# Young's modulus, band gap and elastic constant C33 in a set of crystals of four elements

Here we look at 8 crystals of four elements. Their Young's modulus, band gap and elastic constant C33 were calculated with PBEsol in VASP and are given in the table.

| crystal | structure | Young's modulus (GPa) | band gap (eV) | C33 (GPa) |
|---|---|---|---|---|
| CsTlICl | P4mm | 11.04 | 2.46 | 17.97 |
| GeSnTeSe | R3m | 73.06 | 0.23 | 55.83 |
| Pt2Te2SeS | P3m1 | 105.74 | 0.00 | 69.45 |
| In4SbAs2P | P-42m | 64.54 | 0.00 | 75.51 |
| BaSrNF | R3m | 61.99 | 1.50 | 76.84 |
| MgCd2AsP | P3m1 | 63.69 | 0.17 | 105.11 |
| Al2CuSiN4 | P-6m2 | 236.50 | 0.00 | 316.36 |
| Hf2NbCN2 | P3m1 | 459.88 | 0.00 | 482.16 |

As a rule of thumb for this table, the band gap is smaller in crystals whose Young's modulus is higher. GeSnTeSe and In4SbAs2P go against this. Although GeSnTeSe has the higher Young's modulus of the two, 73.06 GPa against 64.54 GPa, its band gap is larger, 0.23 eV against 0.00 eV. Of the crystals in the table, Hf2NbCN2 has the highest Young's modulus, at 459.88 GPa, and CsTlICl has the lowest Young's modulus, at 11.04 GPa. With PBEsol, calculated band gaps tend to come out smaller than the measured values. Whether all of these crystals can be made is not something these calculations can answer, and some of them have so far only been described on paper.